Computed band gaps of crystals that contain oxygen

This log entry collects the band gaps of 7 crystals that contain oxygen, calculated at the PBEsol+U level in Quantum ESPRESSO. Relaxation of the structures was done separately, with LDA, ahead of these runs. The mean atomic mass is not a calculated result but follows directly from the formula.

```
crystal     structure  band gap (eV)  mean atomic mass (u)
HfTi2Pb3O9       Cmmm            2.4                    69
ZrTi2Pb3O9       Cmmm            2.3                    64
TaNbCu2O6         R-3            1.2                    50
Hf2TiSiO8       I-4m2            4.2                    47
NbCuO3           R-3c            0.9                    41
Mg2ZnO3         P-3m1            3.6                    27
TiSiO4           Cmmm            1.4                    23
```

At the top of the range sits Hf2TiSiO8, with a band gap of 4.2 eV. NbCuO3 is at the bottom with 0.9 eV. Across these crystals, mean atomic mass and band gap do not follow each other in any evident way.

Whether every crystal listed here can actually be made is not settled by calculations like these, and some are known only on paper.